Results for point defects in crystals that contain lithium: change in volume per atom and distance to the site's neighbours

For 11 point defects in crystals that contain lithium, the change in volume per atom and distance to the site's neighbours were calculated with the unnamed code at the PBE level. The results are given in the table.

```
crystal      crystal structure                                                             defect  change in volume (%)  mean distance to neighbours (Å)
Li3TlTe3                 Pm-3m                                         Mg-doped, cell of 56 atoms                 −0.98                           2.9397
Sr3LiSbO6                 R-3c                                         Mn-doped, cell of 44 atoms                  1.55                           2.3000
LiSbSe2                 P2_1/m                                                           12.5% Ge                 −2.97                           2.7182
LiF                  rock salt                                          S-doped, cell of 54 atoms                  5.05                           2.2908
LiAuO                   I4/mmm                                                             25% Pb                 16.15                           2.6325
LiTaO3                     R3c                                         Zn-doped, cell of 70 atoms                  0.49                           2.1917
LiMgP                    P-62m                                                           11.1% Te                  4.67                           2.8883
Na4Li2MnCl8             I4/mmm                                         Br-doped, cell of 30 atoms                  1.52                           2.8485
LiAgCl2                   C2/m                                         Na-doped, cell of 32 atoms                  1.84                           2.8021
LiC                       Immm  Mg-doped, −1% biaxial strain in the (001) plane, cell of 64 atoms                  0.55                           2.3442
Li2PdO2                   Immm                                                            4.17% N                  0.36                           2.0586
```

No clear relation between the distance to the site's neighbours and the change in volume per atom is apparent in this table. Among the crystals listed, the change in volume per atom is largest for LiAuO with 25% Pb, at 16.15 %, and smallest for LiSbSe2 with 12.5% Ge, at −2.97 %.